## Calculated density and mean nearest-neighbour distance of crystals that contain tungsten

Values of density and mean nearest-neighbour distance are given for 7 crystals that contain tungsten. They were obtained from CHGNet 0.3.0 calculations run in the chgnet package. Mean atomic masses are derived from the formulas, not from the calculations.

```json
[
  {"crystal": "WSiC2 (P6_3mc)", "density (g/cm³)": 8.49, "mean nearest-neighbour distance (Å)": 1.9248, "mean atomic mass (u)": 59.0},
  {"crystal": "WPb2 (P6_422)", "density (g/cm³)": 13.96, "mean nearest-neighbour distance (Å)": 3.0168, "mean atomic mass (u)": 199.4},
  {"crystal": "WO3 (P-42_1m)", "density (g/cm³)": 6.64, "mean nearest-neighbour distance (Å)": 1.8638, "mean atomic mass (u)": 58.0},
  {"crystal": "V2W3C2N3 (Pm)", "density (g/cm³)": 12.19, "mean nearest-neighbour distance (Å)": 2.1375, "mean atomic mass (u)": 71.9},
  {"crystal": "Ba3WO6 (R-3)", "density (g/cm³)": 5.96, "mean nearest-neighbour distance (Å)": 2.1810, "mean atomic mass (u)": 69.2},
  {"crystal": "Sr2ZnWO6 (P2_1/c)", "density (g/cm³)": 6.59, "mean nearest-neighbour distance (Å)": 2.0929, "mean atomic mass (u)": 52.0},
  {"crystal": "Ti2NbWO8 (Immm)", "density (g/cm³)": 5.98, "mean nearest-neighbour distance (Å)": 1.9950, "mean atomic mass (u)": 41.7}
]
```

The mean nearest-neighbour distance ranges from 1.8638 Å for WO3 to 3.0168 Å for WPb2. The table shows a broad positive relation between mean atomic mass and mean nearest-neighbour distance: a higher mean atomic mass usually accompanies a larger mean nearest-neighbour distance. A deviation: WSiC2 has mean atomic mass 59.0 u and mean nearest-neighbour distance 1.9248 Å, while Sr2ZnWO6 has mean atomic mass 52.0 u and mean nearest-neighbour distance 2.0929 Å. Although the mean atomic mass of WSiC2 is higher, its mean nearest-neighbour distance is smaller.